### Table of minimum direct gaps for crystals that contain caesium

For 16 crystals that contain caesium, the minimum direct gaps were calculated with optB88-vdW using VASP. The values are given below. The structures used were not relaxed with the present method but had been relaxed earlier with PBEsol. The column with the mean atomic mass is derived from the formula, not from the calculated results.

```
crystal,structure,mean atomic mass (u),minimum direct gap (eV)
CsRbTiF6,P3m1,42,4.94
Cs2SnI3Cl3,R3m,97,0.73
CsRbHfF6,P3m1,57,7.43
Cs2GeI3Cl3,R3m,92,0.20
CsNaSeO4,P-3m1,43,3.51
Cs4AgRhC4,P-3m1,79,0.89
Cs4AuRhC4,P-3m1,88,0.78
Cs2Ge2I3Br3,Cm,103,0.61
CsRbZrF6,P3m1,47,7.09
CsKPb2I6,P4/mmm,135,1.32
Cs2TeCl6,Fm-3m,67,2.83
CsLiTe,P4/nmm,89,2.30
Cs2CuBiCl6,Fm-3m,75,1.83
Cs2PdCl4,P4/mmm,73,1.71
CsRbSnF6,P3m1,50,5.56
Cs4CuRhC4,P-3m1,75,0.96
```

The largest minimum direct gap in the table is found for CsRbHfF6 (7.43 eV), and the smallest minimum direct gap for Cs2GeI3Cl3 (0.20 eV). A larger minimum direct gap mostly goes together with a lower mean atomic mass in this table. A counterexample is given by CsLiTe and Cs4CuRhC4. Although CsLiTe has the larger minimum direct gap (2.30 eV against 0.96 eV), a higher mean atomic mass is obtained for it (89 u against 75 u). Of the crystals listed, 4 contain fluorine. Their mean minimum direct gap is 6.25 eV, against 1.47 eV for the remainder. A steady increase in minimum direct gap is seen when one element is replaced by the next one down its group: CsRbTiF6 4.94 eV, CsRbZrF6 7.09 eV, CsRbHfF6 7.43 eV.

These results say nothing about whether all the crystals can be produced. Some of them are purely hypothetical.